What follows is a table of 9 films with (100) faces together with their work function and density of states near the Fermi level. The values are not measured but calculated, using RPBE as implemented in VASP 6.6.1. All structures had first been relaxed with PBEsol, and the present calculations were carried out on these relaxed structures.

```
crystal       crystal structure    film  work function (eV)  DOS within 0.2 eV of the Fermi level (states/eV per atom)
NiPdGe2(100)             Pmn2_1   7.0 Å                4.37                                                       0.46
NbVO4(100)                 Imm2   7.9 Å                4.01                                                       0.21
NiCu5(100)                 C2/m  18.4 Å                4.64                                                       0.47
TiNiSi2(100)             Pmn2_1   9.5 Å                4.17                                                       0.48
TiPtSi2(100)             Pmn2_1   8.0 Å                4.27                                                       0.47
NiPtGe(100)                Pmmn   7.0 Å                4.63                                                       0.69
Hf2SiC(100)              Pmn2_1   9.6 Å                3.92                                                       0.38
ZrNiGe2(100)             Pmn2_1   7.8 Å                3.89                                                       0.46
Li2Sn5(100)              P4/mbm  10.2 Å                3.69                                                       0.50
```

The densities of states near the Fermi level range from 0.21 states/eV per atom for NbVO4(100) up to 0.69 states/eV per atom for NiPtGe(100). No clear connection between the density of states near the Fermi level and the work function can be made out in this table. Averaged over the 5 crystals that contain nickel, the density of states near the Fermi level comes to 0.51 states/eV per atom, compared with 0.39 states/eV per atom for the remainder.